10 crystals that contain gold are listed below with their c-axis Drude plasma energy, density of states near the Fermi level, volume per atom and basal-plane product of resistivity and mean free path. All values were calculated with r2SCAN in the unnamed code.

| crystal | structure | c-axis Drude plasma energy (eV) | DOS within 0.2 eV of the Fermi level (states/eV per atom) | volume per atom (Å³) | basal-plane product of resistivity and mean free path (×10⁻¹⁶ Ω m²) |
|---|---|---|---|---|---|
| CoAuSn2 | P-3m1 | 3.654 | 0.5 | 19.29 | 7.943 |
| Ag2Au | R-3m | 7.899 | 0.3 | 17.34 | 8.128 |
| InAuPdSn | P3m1 | 5.867 | 0.5 | 21.21 | 8.592 |
| InAuSn2 | P4/mmm | 8.806 | 0.4 | 23.96 | 8.825 |
| Au5Pd | R32 | 6.903 | 0.3 | 17.09 | 8.968 |
| In2AuPd2 | P3m1 | 4.988 | 0.4 | 19.28 | 9.560 |
| In4NiAu | P4/mmm | 6.680 | 0.4 | 21.49 | 10.321 |
| AuPdSnSb | P3m1 | 5.537 | 0.4 | 21.78 | 10.659 |
| AlAu5 | P-62m | 8.654 | 0.3 | 17.02 | 11.640 |
| ScAu2 | I4/mmm | 4.179 | 0.3 | 18.31 | 16.117 |

In most cases, the density of states near the Fermi level is higher where the volume per atom is larger. Compare InAuSn2 and CoAuSn2: volume per atom 23.96 Å³ against 19.29 Å³, density of states near the Fermi level 0.4 states/eV per atom against 0.5 states/eV per atom. Despite the larger volume per atom, InAuSn2 has the lower density of states near the Fermi level. The same holds for AuPdSnSb against InAuPdSn: volume per atom 21.78 Å³ against 21.21 Å³, hence larger for AuPdSnSb, while the density of states near the Fermi level of AuPdSnSb (0.4 states/eV per atom) is lower than the 0.5 states/eV per atom of InAuPdSn.